Here we look at 11 point defects in crystals that contain palladium. Their outward shift of the neighbours and defect formation energy, as listed below, are results of calculations with MACE-MPA-0, performed in MACE.

```
crystal,crystal structure,defect,mean outward shift of neighbours (Å),defect formation energy (eV)
CoPd3,Cu3Au type,"Pd-on-Co antisite, cell of 32 atoms",0.0,-0.4
Cu3Au4PdSn4,C2/m,"Pd-on-Cu antisite (site 1 of 3), cell of 36 atoms",0.0,-0.7
PdSi,Pnma,"Si vacancy, cell of 31 atoms",0.0,0.9
Y2Pd2Pb,P4/mbm,"Pb vacancy, cell of 29 atoms",0.0,2.0
ZnAl4Pd,I222,"Pd-on-Zn antisite, −1.2% biaxial strain in the (100) plane, cell of 24 atoms",0.0,-1.4
Al3Pd2,P-3m1,"Al vacancy (11-fold site), cell of 29 atoms",0.0,0.8
LaPd3Se4,Pm-3n,"Pd vacancy, cell of 31 atoms",-0.1,0.7
Pd3Pb2As,R-3m,"Pd-on-Pb antisite, cell of 24 atoms",-0.1,0.1
PdPtBiSb,P3m1,"Pt-on-Bi antisite, cell of 36 atoms",-0.1,1.3
Pd3Pb2S2,R-3m,"Pd vacancy, cell of 27 atoms",-0.1,0.6
PdIrGe,P4/nmm,"Ir vacancy, cell of 23 atoms",-0.1,0.1
```

The defect formation energy ranges from −1.4 eV for the Pd-on-Zn antisite in ZnAl4Pd to 2.0 eV for the Pb vacancy in Y2Pd2Pb. Knowing the outward shift of the neighbours of a crystal in this table does not allow a reliable guess at its defect formation energy.

The defects considered here are neutral, and their energies refer to atoms exchanged with the pure elements.